Point defects in crystals that contain oxygen compared by outward shift of the neighbours, maximum shift of a host atom and defect formation energy

Here 13 point defects in crystals that contain oxygen appear with their outward shift of the neighbours, maximum shift of a host atom and defect formation energy, each computed with MACE-MPA-0 using MACE 0.3.16.

| crystal | crystal structure | defect | mean outward shift of neighbours (Å) | max. shift of a host atom (Å) | defect formation energy (eV) |
|---|---|---|---|---|---|
| KLiTi4O8 | F-43m | O vacancy (3-fold site), cell of 27 atoms | 0.27 | 0.67 | 4.141 |
| ZrHf2GeO8 | P2/m | Zr-on-Hf antisite, cell of 24 atoms | 0.03 | 0.04 | 0.671 |
| Hf2SiSnO8 | Cmm2 | Si-on-Hf antisite (site 1 of 2), cell of 24 atoms | −0.19 | 0.25 | 4.241 |
| ScAl3O6 | R3 | Al vacancy (site 3 of 3), cell of 39 atoms | 0.11 | 0.46 | 10.978 |
| ScInCu2O4 | R-3m | Cu-on-In antisite, cell of 32 atoms | −0.04 | 0.04 | 2.955 |
| TaNb3O8 | Cmmm | Nb vacancy (site 2 of 2), cell of 23 atoms | 0.15 | 0.26 | 1.014 |
| ZrHf3O8 | P1 | O vacancy (site 2 of 8), cell of 23 atoms | 0.08 | 0.13 | 6.182 |
| SiGeSn2O8 | Cmm2 | Sn vacancy (site 1 of 2), cell of 23 atoms | 0.07 | 0.10 | 10.411 |
| GaInCu2O4 | P-6m2 | Ga-on-Cu antisite (site 1 of 3), cell of 48 atoms | −0.09 | 0.09 | −0.219 |
| Mg2Al3GaO8 | Cm | O vacancy (site 2 of 8), cell of 27 atoms | −0.11 | 0.99 | 4.777 |
| Sr2CaO3 | P-3m1 | O vacancy (next to 6 Sr), −2.4% biaxial strain in the (0001) plane, cell of 23 atoms | 0.07 | 0.07 | 6.508 |
| MgGeO3 | C2/m | O vacancy (site 3 of 3), cell of 29 atoms | −0.27 | 0.28 | 3.774 |
| SnO2 | P4_2/mnm | Sn vacancy, +3% biaxial strain in the (001) plane, cell of 23 atoms | 0.11 | 0.13 | 6.168 |

Knowing the defect formation energy tells us little about the maximum shift of a host atom here. Each defect is neutral, and its energy counts the exchanged atoms against the pure elements.